Table of calculated density of states near the Fermi level and maximum shift of a host atom for point defects in crystals that contain arsenic

For 7 point defects in crystals that contain arsenic, the density of states near the Fermi level and maximum shift of a host atom were calculated with r2SCAN. The calculations were performed with VASP, and the results are collected in the table.

```
crystal,crystal structure,defect,DOS within 0.4 eV of the Fermi level (states/eV per atom),max. shift of a host atom (Å)
Rh2As,antifluorite,"Rh interstitial, cell of 25 atoms",0.376,0.06
SnAs,rock salt,"As vacancy, cell of 31 atoms",0.388,0.04
AlBSbAs,R3m,"Al-on-B antisite, cell of 28 atoms",0.124,0.27
ZrAs2,Pnma,"As vacancy (8-fold site), cell of 23 atoms",0.212,0.19
TaNbAsP,Cm,"P vacancy (site 1 of 2), cell of 23 atoms",0.369,0.07
CaPd2As2,I4/mmm,"As-on-Pd antisite, cell of 25 atoms",0.342,0.29
CaLi2ZrAs4,P4mm,"As-on-Li antisite, cell of 32 atoms",0.226,0.15
```

The highest density of states near the Fermi level in the table is found for the As vacancy in SnAs, at 0.388 states/eV per atom, and the lowest for the Al-on-B antisite in AlBSbAs, at 0.124 states/eV per atom. Where the density of states near the Fermi level is higher, the maximum shift of a host atom is mostly smaller. An exception to this trend is the As-on-Pd antisite in CaPd2As2: its density of states near the Fermi level is higher than that of the As vacancy in ZrAs2 (0.342 states/eV per atom vs 0.212 states/eV per atom), yet its maximum shift of a host atom is larger (0.29 Å vs 0.19 Å).